**Calculated density, volume per atom and band gap of crystals that contain barium**

This section reports density, volume per atom and band gap of 9 crystals that contain barium, computed with SCAN in VASP 6.6.1. Mean atomic masses in the table are derived from the formulae, not from the calculations. These calculations do not establish whether all of these crystals can be made. Some exist only on paper.

```
crystal,structure,density (g/cm³),volume per atom (Å³),band gap (eV),mean atomic mass (u)
Ba2CaWO6,I4/m,6.68,14.788,3.26,59
BaTaO3,cubic perovskite,8.87,13.719,0.00,73
Ba2ScNbO6,P4/mmm,5.97,14.145,0.79,51
Ba2LaIrO6,R-3,7.45,15.652,0.18,70
BaTaNO2,P4mm,8.47,14.284,1.85,73
Ba2LaNbO6,P4/mmm,5.99,16.710,0.00,60
BaRh2As2,I4/mmm,7.76,21.103,0.00,99
Ba2ZrTiO6,Fm-3m,6.17,13.721,2.78,51
BaPbO3,cubic perovskite,8.11,16.079,0.00,79
```

The highest density in the table belongs to BaTaO3 (8.87 g/cm³), the lowest to Ba2ScNbO6 (5.97 g/cm³). In general, the mean atomic mass is higher where the density is higher. The relation is a tendency, not a rule. BaTaO3 and BaRh2As2 do not follow this tendency. BaTaO3 has the higher density (8.87 g/cm³ against 7.76 g/cm³), but its mean atomic mass (73 u) is lower than that of BaRh2As2 (99 u). The volume per atom of BaRh2As2 is 21.103 Å³, against 13.719 Å³ for BaTaO3. This outweighs the heavier atoms of BaRh2As2, so BaRh2As2 is the less dense of the two, density being mean atomic mass over volume per atom.